The formation energy and minimum direct gap of 12 crystals that contain tungsten were computed at the r2SCAN+D3(BJ)-ATM level with the unnamed code. The table below collects the results. The mean atomic mass required no calculation. It was determined from the formula of each crystal.

```
crystal   structure  formation energy (eV/atom)  mean atomic mass (u)  minimum direct gap (eV)
WS2             R3m                     −0.9972                    83                      2.0
WSe2            R3m                     −0.6188                   114                      1.7
WSe2         P6_3mc                     −0.6161                   114                      1.6
WSe2       P6_3/mmc                     −0.6205                   114                      1.6
WMoS4         P-6m2                     −1.0303                    68                      1.6
WMoO4         P-6m2                     −2.0517                    57                      1.5
WMoSe4         Pmmn                     −0.6896                    99                      1.4
WSeS             Pm                     −0.8037                    98                      1.3
WMoSe4        P-6m2                     −0.6877                    99                      1.3
WMoSe2S2      P-6m2                     −0.8619                    84                      1.1
W4Te3Se5         Pm                     −0.4040                   126                      1.1
WSi3O8         Immm                     −2.5021                    33                      0.3
```

No clear relation between mean atomic mass and minimum direct gap was seen in this table.